For 10 crystals that contain yttrium, the table gives the band gaps as calculated with rSCAN in VASP. All crystal structures were relaxed beforehand with r2SCAN. The mean atomic mass is not computed but derived from the chemical formula.

```
crystal,structure,mean atomic mass (u),band gap (eV)
Y5Ge3,P6_3/mcm,82.80,0.000
YAlBN3,P3m1,28.12,1.940
Y6ScInN8,P2/m,50.33,0.896
Y4P2Se3,P-6m2,72.72,0.000
Y4P2S3,P-6m2,57.08,0.000
YCuO2,R-3m,46.11,2.963
Y4P2Te3,P-6m2,88.93,0.000
LaY5Nb2O14,C2/m,45.15,3.367
Y2O3,P4_2/mcm,45.16,0.872
Y2ScInN4,Cmme,49.20,1.199
```

A pair with similar mean atomic mass but clearly different band gap is LaY5Nb2O14 (45.15 u, 3.367 eV) and Y2O3 (45.16 u, 0.872 eV). The crystals with a higher mean atomic mass mostly have a smaller band gap. Against this tendency, Y2ScInN4 has a higher mean atomic mass than Y2O3 (49.20 u and 45.16 u) and still a larger band gap (1.199 eV and 0.872 eV). For the 3 crystals that contain oxygen, the mean band gap is 2.401 eV, compared with 0.576 eV for the rest.

These calculations do not show whether all of these crystals can be made, and some exist only on paper.